### Crystals that contain tin compared by maximum zone-centre phonon frequency without LO shift and Young's modulus

Calculated values of maximum zone-centre phonon frequency without LO shift and Young's modulus for 12 crystals that contain tin are collected in the table. The calculations used PET-MAD-S 1.6+D3(BJ) in UPET.

| crystal | structure | max. phonon at Γ, no LO shift (cm⁻¹) | Young's modulus (GPa) |
|---|---|---|---|
| HfSnI8 | P2 | 192.29 | 19.95 |
| GeSnBi4Se8 | Cm | 205.88 | 48.03 |
| ZrPtSn2Se8 | P2/m | 238.30 | 44.04 |
| SnSe2 | CdI2 type | 252.76 | 49.44 |
| Pt2SnSe4S2 | C2 | 307.60 | 57.02 |
| PtSnSe2S2 | C2/m | 321.59 | 62.17 |
| TiSn3Se4S4 | P3m1 | 343.16 | 53.26 |
| TiSn3Se2S6 | Cm | 343.53 | 69.90 |
| W2SnSe2S4 | Cm | 411.93 | 75.43 |
| SnC | zinc blende | 551.03 | 212.65 |
| Sn3N4 | P31c | 757.64 | 122.19 |
| Si3Sn3N8 | P-6 | 971.90 | 172.94 |

The maximum zone-centre phonon frequency without LO shift is highest for Si3Sn3N8 (971.90 cm⁻¹) and lowest for HfSnI8 (192.29 cm⁻¹). Crystals with a higher Young's modulus mostly have a higher maximum zone-centre phonon frequency without LO shift as well, though not without exceptions. Compare GeSnBi4Se8 with ZrPtSn2Se8: GeSnBi4Se8 has the higher Young's modulus, 48.03 GPa against 44.04 GPa, and still its maximum zone-centre phonon frequency without LO shift (205.88 cm⁻¹) is lower than that of ZrPtSn2Se8 (238.30 cm⁻¹).